## Results for crystals of space group P4/mmm: mean nearest-neighbour distance, effective electron mass and bulk modulus

Calculated values of mean nearest-neighbour distance, effective electron mass and bulk modulus follow for 8 crystals of space group P4/mmm. Method: PBEsol. Program: VASP.

| crystal | mean nearest-neighbour distance (Å) | electron mass (mₑ) | bulk modulus (GPa) |
|---|---|---|---|
| LaYAl2O6 | 2.0136 | 0.49 | 212 |
| NaLaTi2O6 | 2.0766 | 0.60 | 192 |
| Sr2HfTiO6 | 2.1373 | 0.61 | 180 |
| K3Ta2NbO9 | 2.1580 | 0.40 | 199 |
| NaLaZr2O6 | 2.2077 | 0.58 | 168 |
| BaCaZr2O6 | 2.2283 | 0.49 | 163 |
| CaCdF4 | 2.3439 | 0.50 | 98 |
| CsKH2 | 2.9986 | 0.51 | 12 |

The bulk modulus of LaYAl2O6 is the highest in the set (212 GPa). The bulk modulus of CsKH2 is the lowest (12 GPa). The trend is negative. Crystals whose bulk modulus is higher usually show a smaller mean nearest-neighbour distance. K3Ta2NbO9 and NaLaTi2O6 go against this. K3Ta2NbO9 has the higher bulk modulus (199 GPa against 192 GPa), yet its mean nearest-neighbour distance is larger: 2.1580 Å against 2.0766 Å.